**Crystals that contain iodine: density, effective hole mass and volume per atom**

Using SIESTA with BLYP+D3, we calculated the density, effective hole mass and volume per atom of 8 crystals that contain iodine. The results are tabulated here.

| crystal | structure | density (g/cm³) | hole mass (mₑ) | volume per atom (Å³) |
|---|---|---|---|---|
| Rb2Mg2I3Br3 | P-6m2 | 3.7 | 0.996 | 37.489 |
| CsRbMg2I3Br3 | P-6m2 | 3.8 | 1.010 | 38.497 |
| Ca2I3Br | P3m1 | 3.8 | 0.762 | 38.905 |
| Sr2I3Br | P3m1 | 4.0 | 0.748 | 43.535 |
| K2Au2I3Cl3 | Fmm2 | 4.3 | 0.146 | 37.197 |
| Cs3Sn2PbI9 | P-3m1 | 4.4 | 0.079 | 49.710 |
| Cs3SnPb2I9 | P-3m1 | 4.6 | 0.107 | 50.293 |
| Rb2Au2I3Cl3 | Fmm2 | 4.6 | 0.155 | 38.011 |

Among all entries, CsRbMg2I3Br3 has the largest effective hole mass at 1.010 mₑ, while Cs3Sn2PbI9 has the smallest at 0.079 mₑ. In general, density falls as effective hole mass rises in this set. Compared with Cs3Sn2PbI9, Rb2Au2I3Cl3 has a larger effective hole mass (0.155 mₑ versus 0.079 mₑ) and yet a higher density (4.6 g/cm³ versus 4.4 g/cm³). On average, effective hole mass is 0.879 mₑ for the 4 crystals that contain bromine and 0.122 mₑ for the rest.